The table covers 7 crystals that contain sulfur. Each row gives density and Poisson's ratio as calculated with r2SCAN, using the unnamed plane-wave code.

```
crystal,density (g/cm³),Poisson's ratio
RuS2 (Pa-3),6.1,0.21
Nb3S4 (P6_3/m),4.9,0.25
Ca6Ge2SO (C2/m),3.0,0.29
ZrSF2 (P4/mmm),3.2,0.30
ZnCu2GeS4 (I-42m),4.4,0.31
MgZn5Te5S (P3m1),5.1,0.31
ZnCd3Te2S2 (Cmm2),5.3,0.35
```

ZnCd3Te2S2 has the highest Poisson's ratio in the table, 0.35, and RuS2 the lowest, 0.21. Between the Poisson's ratio and the density, this table shows no clear relation. Keep in mind that calculations like these say nothing about whether each crystal can be made. Some exist only on paper.